A table of band gaps for crystals of space group R3m that contain selenium

Using GPAW with LDA, we calculated the band gaps of 7 crystals of space group R3m that contain selenium. The results are tabulated here. Crystal structures were relaxed beforehand with rev-vdW-DF2. Mean atomic masses follow directly from the chemical formulae and were not computed.

```json
[
  {"crystal": "GeSnTeSe", "band gap (eV)": 0.34, "mean atomic mass (u)": 99},
  {"crystal": "Sb2Te2Se", "band gap (eV)": 0.23, "mean atomic mass (u)": 116},
  {"crystal": "HgSnTeSe", "band gap (eV)": 0.00, "mean atomic mass (u)": 131},
  {"crystal": "ZnSnTeSe", "band gap (eV)": 0.00, "mean atomic mass (u)": 98},
  {"crystal": "CdSnTeSe", "band gap (eV)": 0.00, "mean atomic mass (u)": 109},
  {"crystal": "ZnSnSeS", "band gap (eV)": 0.76, "mean atomic mass (u)": 74},
  {"crystal": "MoSe2", "band gap (eV)": 0.79, "mean atomic mass (u)": 85}
]
```

The data show a tendency for band gap to be smaller where mean atomic mass is higher. An exception is Sb2Te2Se, whose mean atomic mass of 116 u exceeds that of ZnSnTeSe (98 u), yet whose band gap (0.23 eV) is larger than that of ZnSnTeSe (0.00 eV). For GeSnTeSe and ZnSnTeSe, the mean atomic masses almost coincide at 99 u and 98 u, while the band gaps are 0.34 eV and 0.00 eV.